## Minimum direct gap and mean nearest-neighbour distance calculated for crystals that contain rubidium

For 7 crystals that contain rubidium, the minimum direct gap and mean nearest-neighbour distance were obtained from vdW-DF calculations carried out in SIESTA, and the results are compiled below. The mean atomic mass column is determined by the formula of each crystal, not by the calculations.

| crystal | minimum direct gap (eV) | mean nearest-neighbour distance (Å) | mean atomic mass (u) |
|---|---|---|---|
| RbNaGeF6 (P3m1) | 5.1 | 2.0456 | 32.8 |
| CsRbGeF6 (P3m1) | 5.3 | 2.1536 | 45.0 |
| RbKGeF6 (P3m1) | 5.3 | 2.1203 | 34.6 |
| Rb2PdBr6 (Fm-3m) | 0.3 | 2.8256 | 84.1 |
| Rb2TeBr6 (Fm-3m) | 2.1 | 3.0232 | 86.4 |
| Rb2SiF6 (Fm-3m) | 7.2 | 2.0343 | 34.8 |
| Rb2SnBr6 (Fm-3m) | 0.8 | 2.9538 | 85.5 |

A broad inverse correlation between minimum direct gap and mean nearest-neighbour distance is observed, with a larger minimum direct gap mostly going together with a smaller mean nearest-neighbour distance. An exception is provided by Rb2TeBr6 and Rb2PdBr6: Rb2TeBr6 has the larger minimum direct gap (2.1 eV against 0.3 eV), yet its mean nearest-neighbour distance is larger (3.0232 Å against 2.8256 Å).